For each of 19 crystals that contain beryllium, the file records the mean nearest-neighbour distance and transverse speed of sound as calculated with MACE-MPA-0 using MACE.

| crystal | mean nearest-neighbour distance (Å) | transverse speed of sound (km/s) |
|---|---|---|
| BeSO4 (I-4) | 1.5068 | 3.689 |
| MgBe3O4 (Pm) | 1.6829 | 5.580 |
| TaBe2SbAs4 (Pmm2) | 2.3606 | 1.858 |
| BeGeAsP (R3m) | 2.2467 | 3.104 |
| Be4TeS7 (F-43m) | 2.1300 | 2.922 |
| Zn2BeHgTe4 (Pm) | 2.6024 | 1.853 |
| BeAg2SnSe4 (I-4) | 2.3974 | 1.730 |
| MgBe4Au3 (R3) | 2.4344 | 1.634 |
| BeHg2Te3 (P3m1) | 2.6652 | 1.488 |
| Mg4BeSe5 (I-4) | 2.4370 | 2.609 |
| Zn5BeTeS5 (P3m1) | 2.3218 | 2.725 |
| Be3CoO4 (Amm2) | 1.6577 | 4.128 |
| Zn3Be3Te2Se3S (P31m) | 2.3291 | 2.535 |
| BeSeO4 (I-4) | 1.6427 | 3.064 |
| BeAg2SiO4 (Pc) | 1.8390 | 2.618 |
| Be2GeSnAs4 (I-4) | 2.3442 | 2.695 |
| BePbN2 (I-42d) | 1.8985 | 2.888 |
| BeCo (CsCl type) | 2.2402 | 3.941 |
| BeSnPb2Te4 (P2/m) | 2.9044 | 1.420 |

MgBe3O4 has the highest transverse speed of sound of all entries, at 5.580 km/s. At the other end is BeSnPb2Te4, with 1.420 km/s. As a rule, though not without exception, a higher transverse speed of sound is accompanied by a smaller mean nearest-neighbour distance in this set. One counter-example is BeGeAsP, whose transverse speed of sound of 3.104 km/s is higher than the 2.618 km/s of BeAg2SiO4. Even so, its mean nearest-neighbour distance is larger, at 2.2467 Å compared with 1.8390 Å.